Calculated with r2SCAN in VASP, the ionisation energy, electron affinity and minimum direct gap of 8 films with (010) faces are collected in the table below. Structures used here come from an earlier relaxation with PBE.

| crystal | crystal structure | film | ionisation energy (eV) | electron affinity (eV) | minimum direct gap (eV) |
|---|---|---|---|---|---|
| SnSiO4(010) | Cmmm | 6.5 Å | 7.9 | 5.870 | 2.0 |
| SrCO3(010) | Pnma | 10.3 Å | 6.3 | 1.849 | 4.5 |
| GeSe2(010) | Fdd2 | 22.1 Å | 6.0 | 4.653 | 1.4 |
| Li2ZrO3(010) | C2/c | 4.5 Å | 4.9 | 2.728 | 2.2 |
| Pb3TeSe2(010) | C2/m | 20.2 Å | 4.8 | 4.180 | 0.7 |
| SnPb2SeS2(010) | Cm | 8.5 Å | 4.6 | 3.315 | 1.5 |
| Al2CO(010) | Ima2 | 7.8 Å | 4.3 | 3.407 | 0.9 |
| HfO2(010) | P2_1/c | 7.8 Å | 3.9 | 1.569 | 2.3 |

As a rule, a larger electron affinity goes with a smaller minimum direct gap in this table, though not in every case. Against the tendency, SnSiO4(010) has a larger electron affinity than Al2CO(010) (5.870 eV against 3.407 eV) and still a minimum direct gap that is larger, 2.0 eV against 0.9 eV. With 5.870 eV, SnSiO4(010) has the largest electron affinity listed, while HfO2(010) has the smallest at 1.569 eV.